**Comparing lattice parameter a and elastic constant C12 among crystals of the CdI2 type**

The table below lists the calculated lattice parameter a and elastic constant C12 of 8 crystals of the CdI2 type, obtained with r2SCAN+D3(BJ) in GPAW.

```
crystal	a (Å)	C12 (GPa)
HfTe2	3.97	15
ZrTe2	3.98	15
TiTe2	3.77	20
MgCl2	3.62	20
TiSe2	3.54	27
TiS2	3.40	32
TaS2	3.36	40
PtSe2	3.73	59
```

Down the group, the elastic constant C12 decreases step by step: TiS2 32 GPa, TiSe2 27 GPa, TiTe2 20 GPa. Looking down the table, the crystals with a larger lattice parameter a mostly show a lower elastic constant C12. Not every crystal follows this pattern. Compare PtSe2 and TiSe2, whose lattice parameter a values are 3.73 Å and 3.54 Å, respectively. Although the lattice parameter a of PtSe2 is larger, its elastic constant C12 (59 GPa) is higher than that of TiSe2 (27 GPa). On average, the elastic constant C12 comes to 17 GPa for the 3 crystals that contain tellurium and to 36 GPa for the others.